Calculations with LDA in SIESTA supplied the longitudinal speed of sound, Young's modulus and density shown below for 15 crystals that contain niobium.

| crystal | structure | longitudinal speed of sound (km/s) | Young's modulus (GPa) | density (g/cm³) |
|---|---|---|---|---|
| Nb3W | P2/m | 5.0 | 129 | 11.5 |
| TaNbGe2 | P4/mmm | 5.0 | 173 | 10.0 |
| NbPbO3 | cubic perovskite | 5.5 | 125 | 8.9 |
| NbZn3 | Cu3Au type | 5.8 | 242 | 8.6 |
| NbFeSb | half-Heusler | 6.0 | 243 | 8.9 |
| Li2TaNbO6 | R3 | 6.3 | 211 | 6.2 |
| TaNbP2 | Imm2 | 6.5 | 305 | 9.1 |
| Cs2NbSbO6 | Fm-3m | 6.9 | 296 | 7.0 |
| NbP | I4_1md | 7.3 | 287 | 6.7 |
| CsNbO3 | cubic perovskite | 7.4 | 316 | 6.7 |
| TaNbC2 | P4/mmm | 7.8 | 614 | 11.4 |
| LiNbO3 | P4/mbm | 8.3 | 259 | 4.5 |
| ScNbO4 | Cmmm | 8.4 | 246 | 4.9 |
| ScNbSiGeO8 | I-4m2 | 8.6 | 252 | 4.8 |
| NbN | WC type | 8.9 | 578 | 8.4 |

Crystals with a higher longitudinal speed of sound tend to have a higher Young's modulus as well, although the relation is not strict. Compared with TaNbP2, ScNbO4 has the higher longitudinal speed of sound (8.4 km/s against 6.5 km/s) and yet the lower Young's modulus (246 GPa against 305 GPa). Of the crystals listed, TaNbC2 has the highest Young's modulus, at 614 GPa, and NbPbO3 the lowest, at 125 GPa.